Crystals of space group R32: mean nearest-neighbour distance and formation energy

The table lists the mean nearest-neighbour distance and formation energy of 7 crystals of space group R32, which we calculate with PET-OMat-S in UPET.

```
crystal     mean nearest-neighbour distance (Å)  formation energy (eV/atom)
AlAu5                                      2.90                     -0.1556
Ba3SrSi8                                   2.75                     -0.3121
K3ZnHg2Sb3                                 3.07                     -0.3477
Ta3Nb3P5C                                  2.32                     -0.4133
Mg3S2                                      2.56                     -0.6629
Ti3S2                                      2.41                     -0.9293
TaNb2N3                                    2.24                     -1.1692
```

A higher formation energy tends to go with a larger mean nearest-neighbour distance in this set. An exception is AlAu5, whose formation energy of -0.1556 eV/atom is higher than that of K3ZnHg2Sb3 (-0.3477 eV/atom), while its mean nearest-neighbour distance, 2.90 Å, is smaller than that of K3ZnHg2Sb3, 3.07 Å. AlAu5 shows the highest formation energy in the table (-0.1556 eV/atom), while TaNb2N3 shows the lowest (-1.1692 eV/atom).